This memo covers 9 titanium vacancies. For each, outward shift of the neighbours, maximum shift of a host atom and defect formation energy were calculated with PBEsol, using VASP 6.6.1.

| crystal | crystal structure | defect | mean outward shift of neighbours (Å) | max. shift of a host atom (Å) | defect formation energy (eV) |
|---|---|---|---|---|---|
| Ba2SrTi3O9 | P4mm | Ti vacancy (site 1 of 3), cell of 29 atoms | 0.101 | 0.143 | 15.155 |
| TiO2 | rutile | Ti vacancy, cell of 23 atoms | 0.199 | 0.543 | 15.090 |
| TiGeO4 | Cmmm | Ti vacancy, cell of 23 atoms | 0.114 | 0.181 | 14.899 |
| HfTiC2 | P4/mmm | Ti vacancy, cell of 31 atoms | 0.125 | 0.142 | 8.731 |
| Ti4CN3 | Pm-3m | Ti vacancy (next to 2 C and 4 N), cell of 31 atoms | 0.044 | 0.071 | 5.245 |
| Ti3NbC2 | Imm2 | Ti vacancy (site 1 of 3), cell of 23 atoms | 0.021 | 0.091 | 4.502 |
| Ti3CN2 | P-3m1 | Ti vacancy (next to 6 N), cell of 23 atoms | 0.072 | 0.073 | 4.453 |
| TiVBe4 | F-43m | Ti vacancy, cell of 23 atoms | -0.009 | 0.161 | 3.441 |
| TiAl3 | C2/m | Ti vacancy, cell of 23 atoms | -0.003 | 0.050 | 2.243 |

The outward shift of the neighbours of the Ti vacancy in TiO2 is the largest in the set (0.199 Å). The outward shift of the neighbours of the Ti vacancy in TiVBe4 is the smallest (-0.009 Å). In most cases, a larger outward shift of the neighbours goes with a higher defect formation energy.

The Ti vacancy in HfTiC2 and the Ti vacancy in Ba2SrTi3O9 go against this. The Ti vacancy in HfTiC2 has the larger outward shift of the neighbours (0.125 Å against 0.101 Å), yet its defect formation energy is lower: 8.731 eV against 15.155 eV. For crystals that contain oxygen (3 of them), the average outward shift of the neighbours is 0.138 Å. For the others it is 0.042 Å. All defects are neutral. Energies refer to exchange of atoms with the pure elements.